### Calculated lattice parameter a, lattice parameter b and band gap for crystals of space group Pmm2 that contain arsenic

Recorded below are the lattice parameter a, lattice parameter b and band gap of 7 crystals of space group Pmm2 that contain arsenic. Every value was calculated with SCAN using GPAW 26.7.0.

```
crystal       a (Å)   b (Å)  band gap (eV)
Al3InSb2As2  4.2354  4.2568           0.70
GaInAsP      4.0655  4.0840           0.63
AlInAsP      4.0642  4.0880           1.45
Al3BSb2As2   3.9933  4.0064           0.19
AlGa5As4P2   3.9665  3.9667           1.44
AlGaAsP      3.9447  3.9397           1.56
GaBAsP       3.5482  3.5969           0.40
```

The lattice parameter b ranges from 3.5969 Å for GaBAsP to 4.2568 Å for Al3InSb2As2. Sorting the table by lattice parameter a shows the lattice parameter b increasing for the most part. A departure from this is found for GaInAsP and AlInAsP. Although the lattice parameter a of GaInAsP is larger (4.0655 Å versus 4.0642 Å), its lattice parameter b is smaller (4.0840 Å versus 4.0880 Å). A mean lattice parameter b of 4.1429 Å is found for the 3 crystals that contain indium, and of 3.8774 Å for the rest.